## Young's modulus, elastic constant C44, transverse speed of sound and longitudinal speed of sound across crystals that contain tin

This table gives calculated Young's modulus, elastic constant C44, transverse speed of sound and longitudinal speed of sound for 10 crystals that contain tin. The calculations used r2SCAN and were run in the unnamed code.

| crystal | structure | Young's modulus (GPa) | C44 (GPa) | transverse speed of sound (km/s) | longitudinal speed of sound (km/s) |
|---|---|---|---|---|---|
| SnC7 | P-43m | 488 | 214 | 6.2 | 10.3 |
| SiSn | P-6m2 | 102 | 31 | 3.0 | 5.1 |
| WSn2 | P6_422 | 198 | 71 | 2.5 | 4.6 |
| LuAuSn | half-Heusler | 124 | 56 | 2.1 | 3.8 |
| Lu5Sn3 | P6_3/mcm | 126 | 49 | 2.3 | 3.8 |
| AgAuSn2 | P-3m1 | 57 | 26 | 1.5 | 3.2 |
| Zn2SnO4 | spinel | 146 | 83 | 2.9 | 6.2 |
| SnSiO4 | F-43m | 66 | 37 | 3.0 | 7.5 |
| Si2Ge3Sn | P3m1 | 124 | 46 | 3.3 | 5.5 |
| ScAuSn | half-Heusler | 131 | 62 | 2.4 | 4.4 |

There is a clear tendency here. Where the elastic constant C44 is higher, the Young's modulus is usually higher too. The tendency does not hold for LuAuSn and Lu5Sn3. With 56 GPa, LuAuSn has a higher elastic constant C44 than Lu5Sn3 (49 GPa), while its Young's modulus, 124 GPa, is lower than that of Lu5Sn3 (126 GPa).